Calculations with r2SCAN in the unnamed code provided the change in volume per atom and distance to the site's neighbours of 19 point defects in crystals that contain germanium, which are listed in the table below.

```
crystal	crystal structure	defect	change in volume (%)	mean distance to neighbours (Å)
Si2Ge	Cm	25% Ga	0.30	2.4077
Ti2SiGe	Pmmm	Zn-doped, cell of 32 atoms	-0.32	2.7799
Ni3PtSi2Ge2	Amm2	25% Sb	4.12	2.5185
Si4GeSn3	P2	12.5% Bi	5.66	2.7620
Fe3Ge	P6_3/mmc	5.56% Ni	-0.37	2.5756
Ge7Sn	Amm2	7.14% As	1.65	2.5533
Al2SiGeO7	Cm	Sb-doped, cell of 44 atoms	1.54	1.9342
V3Ge	Pm-3n	Sb-doped, cell of 32 atoms	1.46	2.7269
Si4Ge4PbC	Imm2	12.5% Sb	4.89	2.5820
Ti2Pt2SiGe	P-4m2	Au-doped, cell of 48 atoms	0.37	2.6038
Si2GeC	P3m1	P-doped, cell of 48 atoms	2.62	2.3312
Ge3N4	I-43d	O-doped, cell of 28 atoms	1.86	1.9276
HfGe2Sn	R3m	25% As	-0.42	2.6627
NiPtGe	Pmmn	8.33% Cu	0.43	2.6670
TiNbGe4	F222	16.7% Ta	0.20	2.8125
Si7GeC8	R3m	12.5% N	-0.66	1.9174
BaMgAgGe2	I-4m2	As-doped, cell of 25 atoms	0.10	2.7818
Ge2Sn3	R-3m	As-doped, cell of 30 atoms	0.67	2.6894
Hf3Ge3N8	Imm2	12.5% C	2.60	2.1455
```

Within this set, the change in volume per atom does not follow the distance to the site's neighbours in any clear way. Averaged over the 3 crystals that contain titanium, the distance to the site's neighbours is 2.7321 Å. For the remaining crystals the mean is 2.4489 Å.

The distance to the site's neighbours ranges from 1.9174 Å for Si7GeC8 with 12.5% N to 2.8125 Å for TiNbGe4 with 16.7% Ta. With a distance to the site's neighbours of 2.7799 Å for Zn-doped Ti2SiGe and 2.7620 Å for Si4GeSn3 with 12.5% Bi, the two crystals are almost equal in this respect. Their change in volume per atom, however, is −0.32 % and 5.66 %.